Computed band gap and mean nearest-neighbour distance for crystals that contain sulfur

For 9 crystals that contain sulfur, the table gives the band gap and mean nearest-neighbour distance. The calculations used LDA as implemented in GPAW.

```json
[
  {"crystal": "Pb4SeS3", "structure": "Pm-3m", "band gap (eV)": 0.00, "mean nearest-neighbour distance (Å)": 2.9422},
  {"crystal": "Pb2SeS", "structure": "Pmmn", "band gap (eV)": 0.00, "mean nearest-neighbour distance (Å)": 2.9293},
  {"crystal": "Y2PS", "structure": "P4/mmm", "band gap (eV)": 0.00, "mean nearest-neighbour distance (Å)": 2.7384},
  {"crystal": "Cd4TeS3", "structure": "P3m1", "band gap (eV)": 0.00, "mean nearest-neighbour distance (Å)": 2.5209},
  {"crystal": "ZrTiS4", "structure": "P-3m1", "band gap (eV)": 0.00, "mean nearest-neighbour distance (Å)": 2.4623},
  {"crystal": "MgZn2SeS2", "structure": "I-4m2", "band gap (eV)": 1.97, "mean nearest-neighbour distance (Å)": 2.3439},
  {"crystal": "GaS", "structure": "C2/m", "band gap (eV)": 1.56, "mean nearest-neighbour distance (Å)": 2.3310},
  {"crystal": "Ga2S3", "structure": "Cc", "band gap (eV)": 1.66, "mean nearest-neighbour distance (Å)": 2.2501},
  {"crystal": "VCu3Se2S2", "structure": "Cmm2", "band gap (eV)": 0.85, "mean nearest-neighbour distance (Å)": 2.2421}
]
```

Of all entries, Pb4SeS3 has the largest mean nearest-neighbour distance (2.9422 Å). VCu3Se2S2 has the smallest (2.2421 Å). There is a tendency for the band gap to decrease as the mean nearest-neighbour distance increases. For MgZn2SeS2 and VCu3Se2S2 the order is not as expected. MgZn2SeS2 has a larger mean nearest-neighbour distance (2.3439 Å against 2.2421 Å) and a larger band gap (1.97 eV against 0.85 eV). Although Ga2S3 and VCu3Se2S2 have similar mean nearest-neighbour distances, 2.2501 Å and 2.2421 Å, their band gaps of 1.66 eV and 0.85 eV are clearly different.